## Calculated outward shift of the neighbours, maximum shift of a host atom and density of states near the Fermi level of point defects in crystals that contain tin

The following table contains calculated outward shift of the neighbours, maximum shift of a host atom and density of states near the Fermi level for 9 point defects in crystals that contain tin. The calculations used r2SCAN as implemented in the unnamed plane-wave code.

```json
[
  {"crystal": "CaLaSn", "crystal structure": "P6_3/mmc", "defect": "Ca vacancy, cell of 35 atoms", "mean outward shift of neighbours (Å)": -0.19, "max. shift of a host atom (Å)": 0.39, "DOS within 0.4 eV of the Fermi level (states/eV per atom)": 0.58},
  {"crystal": "Si2Ge3Sn", "crystal structure": "P3m1", "defect": "Sn vacancy, cell of 23 atoms", "mean outward shift of neighbours (Å)": -0.30, "max. shift of a host atom (Å)": 0.49, "DOS within 0.4 eV of the Fermi level (states/eV per atom)": 0.22},
  {"crystal": "SiGe7Sn2", "crystal structure": "Cm", "defect": "Sn vacancy (next to 3 Ge and 1 Si), cell of 29 atoms", "mean outward shift of neighbours (Å)": -0.33, "max. shift of a host atom (Å)": 0.51, "DOS within 0.4 eV of the Fermi level (states/eV per atom)": 0.21},
  {"crystal": "Si2GeSnC2", "crystal structure": "I-4m2", "defect": "C vacancy, cell of 29 atoms", "mean outward shift of neighbours (Å)": -0.06, "max. shift of a host atom (Å)": 0.31, "DOS within 0.4 eV of the Fermi level (states/eV per atom)": 0.18},
  {"crystal": "Si3Sn", "crystal structure": "C2", "defect": "Sn vacancy, cell of 31 atoms", "mean outward shift of neighbours (Å)": -0.73, "max. shift of a host atom (Å)": 1.87, "DOS within 0.4 eV of the Fermi level (states/eV per atom)": 0.16},
  {"crystal": "Si4Ge3Sn", "crystal structure": "P3m1", "defect": "Si vacancy (next to 4 Si), cell of 31 atoms", "mean outward shift of neighbours (Å)": 0.01, "max. shift of a host atom (Å)": 0.37, "DOS within 0.4 eV of the Fermi level (states/eV per atom)": 0.12},
  {"crystal": "SnC", "crystal structure": "R3m", "defect": "Sn vacancy (site 2 of 4), cell of 31 atoms", "mean outward shift of neighbours (Å)": 0.17, "max. shift of a host atom (Å)": 0.23, "DOS within 0.4 eV of the Fermi level (states/eV per atom)": 0.10},
  {"crystal": "Si3Ge3Sn2", "crystal structure": "Pm", "defect": "Sn-on-Si antisite (next to 1 Ge and 3 Sn), cell of 32 atoms", "mean outward shift of neighbours (Å)": 0.17, "max. shift of a host atom (Å)": 0.17, "DOS within 0.4 eV of the Fermi level (states/eV per atom)": 0.08},
  {"crystal": "Si4GeSn2C5", "crystal structure": "Cm", "defect": "C vacancy (site 4 of 5), cell of 35 atoms", "mean outward shift of neighbours (Å)": -0.26, "max. shift of a host atom (Å)": 1.01, "DOS within 0.4 eV of the Fermi level (states/eV per atom)": 0.03}
]
```

Of the crystals listed, the Sn vacancy in Si3Sn has the largest maximum shift of a host atom (1.87 Å) and the Sn-on-Si antisite in Si3Ge3Sn2 the smallest (0.17 Å). In general, the outward shift of the neighbours is smaller where the maximum shift of a host atom is larger. The Si vacancy in Si4Ge3Sn and the C vacancy in Si2GeSnC2 are one exception. The Si vacancy in Si4Ge3Sn has the larger maximum shift of a host atom of the two, 0.37 Å compared with 0.31 Å, while its outward shift of the neighbours, 0.01 Å, is larger than that of the C vacancy in Si2GeSnC2, -0.06 Å.